Below are 12 crystals of four elements. For each, the table gives band gap, formation energy and volume per atom as calculated with PBE in Quantum ESPRESSO 7.5.

```
crystal     structure  band gap (eV)  formation energy (eV/atom)  volume per atom (Å³)
Zr2HfTiN2        Amm2           0.00                       -1.25                 15.09
BaCuRuAs2       I-4m2           0.00                       -0.49                 21.68
BaPbSO6         F-43m           0.00                       -1.02                 15.79
Al3CoCuRu        Amm2           0.00                       -0.50                 12.85
TaNb2V2N5         R3m           0.00                       -0.94                  9.99
ZnGeAsP           R3m           0.00                       -0.08                 22.28
Zr3HfV2Re6       P3m1           0.00                       -0.39                 17.24
KVSO2            P4mm           0.23                       -1.70                 17.22
AlGaSbP          Pmm2           0.24                       -0.27                 25.15
SrCaPt3O8         R3m           0.79                       -1.36                 14.12
Zr2TiGeO8        Pmmm           1.50                       -2.79                 11.67
ZnBeCdS3         P3m1           1.74                       -0.74                 20.00
```

The volume per atom of AlGaSbP is 25.15 Å³, the largest here. The volume per atom of TaNb2V2N5 is 9.99 Å³, the smallest here. Formation energy and volume per atom tend to rise together. Where the formation energy is higher, the volume per atom is mostly larger. An example that breaks the trend is Al3CoCuRu, whose formation energy of -0.50 eV/atom is higher than the -1.70 eV/atom of KVSO2, but whose volume per atom of 12.85 Å³ is smaller than the 17.22 Å³ of KVSO2. Volumes from PBE tend to be a little too large, so densities come out a little too low.